Below are the calculated elastic constant C44 and volume per atom of 6 crystals that contain phosphorus. The calculations used r2SCAN+D3(BJ) as implemented in the unnamed code.

| crystal | structure | C44 (GPa) | volume per atom (Å³) |
|---|---|---|---|
| CdPSe3 | R-3 | 9 | 24.7 |
| In2AsP | R3m | 28 | 26.7 |
| AlInAsP | P3m1 | 31 | 23.9 |
| InP | zinc blende | 46 | 25.4 |
| BeSnP2 | I-42d | 69 | 19.6 |
| TiNbPC | P4/mmm | 100 | 13.1 |

Crystals with a larger volume per atom tend to have a lower elastic constant C44, though not in every case. A departure from this pattern is seen for In2AsP and CdPSe3. Their volumes per atom are 26.7 Å³ and 24.7 Å³, so In2AsP has the larger volume per atom, but the elastic constants C44 are 28 GPa and 9 GPa, so the elastic constant C44 of In2AsP is higher.

Among the 3 crystals that contain indium, the volume per atom averages 25.3 Å³. For the remaining crystals, the average is 19.1 Å³. The volume per atom ranges from 13.1 Å³ for TiNbPC to 26.7 Å³ for In2AsP.